### Gap between filled and empty levels and defect formation energy of point defects in crystals that contain gallium

Here are the calculated gap between filled and empty levels and defect formation energy of 15 point defects in crystals that contain gallium. Method: PBE+D3(BJ), run in VASP.

```
crystal	crystal structure	defect	gap between filled and empty levels (eV)	defect formation energy (eV)
Ga8Te2Se5S	Pm	Se vacancy (site 2 of 5), cell of 31 atoms	0.21	3.04
GaSBr	Pmmn	Br vacancy, cell of 23 atoms	0.00	2.31
Ga3InSe4	P3m1	Se interstitial, cell of 33 atoms	0.40	0.48
Ga8TeSe7	P3m1	Ga vacancy (site 7 of 8), cell of 47 atoms	0.00	2.47
Ga4SeS3	P3m1	S vacancy (site 2 of 3), −2.4% biaxial strain in the (0001) plane, cell of 31 atoms	0.61	2.93
Ga8Se5S3	Cm	S interstitial, cell of 33 atoms	0.88	0.25
Ga8Te3Se3S2	Pm	S vacancy (site 1 of 2), cell of 31 atoms	0.51	3.11
GaInS2	R3m	In-on-Ga antisite, cell of 28 atoms	1.02	0.14
Ga8Se7S	P3m1	Se vacancy (site 3 of 7), cell of 47 atoms	0.44	2.78
GaInSeS	P3m1	Se-on-S antisite (site 4 of 4), cell of 48 atoms	0.57	0.17
GaBPN	P-6m2	P-on-B antisite, cell of 36 atoms	0.05	1.02
Ga2In2TeSeS2	P31m	Te-on-In antisite (next to 1 In, 2 Se and 1 Te), cell of 24 atoms	0.00	1.99
Ga3InSe3S	P3m1	Ga vacancy (next to 1 Ga and 3 Se), cell of 31 atoms	0.00	2.32
Ga3InTe4	P3m1	Te interstitial, cell of 33 atoms	0.09	1.20
Ga3InS4	P3m1	S vacancy (site 3 of 4), cell of 31 atoms	0.51	3.22
```

Across the table, the defect formation energy ranges from 0.14 eV for the In-on-Ga antisite in GaInS2 to 3.22 eV for the S vacancy in Ga3InS4. We see no clear link between the gap between filled and empty levels and the defect formation energy here. All defects are neutral, and their energies refer to exchange of atoms with the pure elements.